# Effective hole mass, mean nearest-neighbour distance and formation energy in a set of crystals of space group Cm

This section reports calculated values of the effective hole mass, mean nearest-neighbour distance and formation energy for 9 crystals of space group Cm. All calculations were carried out in VASP 6.6.1 at the r2SCAN level.

```
crystal	hole mass (mₑ)	mean nearest-neighbour distance (Å)	formation energy (eV/atom)
Al3Ga3Sb2As4	0.173	2.487	-0.42
Si2Sn2SO7	1.117	1.731	-1.96
Zn2BeHg3Te6	0.133	2.638	-0.31
Mg2ZnCd5O8	0.677	2.039	-1.67
Ga5AsP4	0.208	2.367	-0.50
Mg5HgTe6	0.395	2.799	-0.91
AlGaInSb3	0.097	2.689	-0.23
MgCd5S6	0.420	2.504	-0.94
Hg2PbTe2Se	0.535	2.778	-0.28
```

The highest formation energy in the table belongs to AlGaInSb3 (−0.23 eV/atom), whereas the lowest formation energy is found for Si2Sn2SO7 (−1.96 eV/atom). Ordering the crystals by formation energy shows that the effective hole mass mostly runs the other way. Those with a higher formation energy usually have a smaller effective hole mass.

The trend does not hold for all pairs. The formation energy of Hg2PbTe2Se is higher than that of Ga5AsP4 (−0.28 eV/atom against −0.50 eV/atom), but its effective hole mass is larger (0.535 mₑ against 0.208 mₑ). A comparison of group means shows that the 3 crystals that contain gallium average −0.38 eV/atom in formation energy, and the others −1.01 eV/atom.